For 8 crystals that contain vanadium, the net spin moments per atom were calculated with HSE06 using the unnamed plane-wave code. The results are collected in the following table. Prior to these calculations, all structures were relaxed with PBE. The mean atomic mass is obtained from the composition and does not depend on the calculations.

| crystal | structure | net moment per atom (μB) | mean atomic mass (u) |
|---|---|---|---|
| VCrSe4 | Imma | 0.60 | 69.80 |
| VSnS4 | Imma | 0.17 | 49.65 |
| ErVO4 | I4_1/amd | 0.50 | 47.03 |
| HfV3O8 | Immm | 0.25 | 38.28 |
| SrCaVO4 | I4mm | 0.14 | 34.66 |
| V2MnCdO7 | C2 | 0.45 | 34.66 |
| NaVS2 | P-3m1 | 0.50 | 34.51 |
| TiNbV2O8 | C2/m | 0.25 | 30.89 |

For the crystals listed, the mean atomic mass gives no reliable indication of the net spin moment per atom. No crystal in the table exceeds the net spin moment per atom of VCrSe4, which is 0.60 μB, and none falls below that of SrCaVO4, which is 0.14 μB. With a mean atomic mass of 34.66 u, SrCaVO4 is close to NaVS2 (34.51 u). Their net spin moments per atom, however, are clearly different: 0.14 μB for SrCaVO4 and 0.50 μB for NaVS2.